## Table of mean nearest-neighbour distance and minimum direct gap for films with (100) faces that contain selenium

The calculations covered 11 films with (100) faces that contain selenium. They were done in GPAW with PBEsol. The table records the mean nearest-neighbour distance and minimum direct gap for each.

| crystal | crystal structure | film | mean nearest-neighbour distance (Å) | minimum direct gap (eV) |
|---|---|---|---|---|
| Pb5TeSe4(100) | C2/m | 6.3 Å | 2.8455 | 0.575 |
| GePbSeS(100) | Pmn2_1 | 4.1 Å | 2.6399 | 1.363 |
| CdPbSe2(100) | Pmn2_1 | 6.1 Å | 2.6379 | 0.732 |
| Te2Se(100) | C2 | 7.2 Å | 2.6311 | 0.846 |
| ZnHg2Te2Se(100) | Imm2 | 6.6 Å | 2.6094 | 0.816 |
| LiAgSe(100) | P2_1 | 4.1 Å | 2.5072 | 1.708 |
| Zn5Te4Se(100) | Imm2 | 4.2 Å | 2.4837 | 2.422 |
| Cd5SeS4(100) | Imm2 | 6.2 Å | 2.4798 | 1.668 |
| Zn3TeSeS(100) | Imm2 | 8.1 Å | 2.3752 | 1.555 |
| ZnCd2SeS2(100) | I-4m2 | 4.1 Å | 2.3691 | 1.946 |
| Zn2CdSeS2(100) | I-4m2 | 7.9 Å | 2.3399 | 1.821 |

The mean nearest-neighbour distance was largest for Pb5TeSe4(100) (2.8455 Å) and smallest for Zn2CdSeS2(100) (2.3399 Å). A larger mean nearest-neighbour distance generally went with a smaller minimum direct gap. This was a tendency, not a strict rule. The tendency failed for GePbSeS(100) and ZnHg2Te2Se(100). GePbSeS(100) had a larger mean nearest-neighbour distance (2.6399 Å against 2.6094 Å). But its minimum direct gap of 1.363 eV was larger than the 0.816 eV of ZnHg2Te2Se(100). Compare Zn5Te4Se(100) with Cd5SeS4(100). Their mean nearest-neighbour distance values were close, 2.4837 Å and 2.4798 Å. Their minimum direct gap values, 2.422 eV and 1.668 eV, were clearly apart.